# Computed Fermi velocity and density of states near the Fermi level of crystals of space group F-43m

This table covers 8 crystals of space group F-43m. The Fermi velocity and density of states near the Fermi level shown for each were calculated with optB88-vdW, with SIESTA 5.4.2 as the code. For the structures, we relied on a prior relaxation with PBEsol.

| crystal | mean Fermi velocity (×10⁵ m/s) | DOS within 0.2 eV of the Fermi level (states/eV per atom) |
|---|---|---|
| Ag2AuSn | 10.438 | 0.228 |
| LiGaAgPt | 10.086 | 0.318 |
| Ag2PdSn | 10.126 | 0.327 |
| GaCdAgPt | 9.899 | 0.337 |
| Ag2PtSn | 9.334 | 0.353 |
| ScGaAgPt | 5.998 | 0.400 |
| NiAg2Sn | 7.859 | 0.422 |
| CoAg2Sn | 4.253 | 0.734 |

The highest density of states near the Fermi level in the table belongs to CoAg2Sn (0.734 states/eV per atom), and the lowest to Ag2AuSn (0.228 states/eV per atom). There is a tendency for a higher Fermi velocity to come with a lower density of states near the Fermi level, with some exceptions. One exception is Ag2PdSn compared with LiGaAgPt: Ag2PdSn has the higher Fermi velocity of the two (10.126 ×10⁵ m/s against 10.086 ×10⁵ m/s), yet its density of states near the Fermi level is higher (0.327 states/eV per atom against 0.318 states/eV per atom).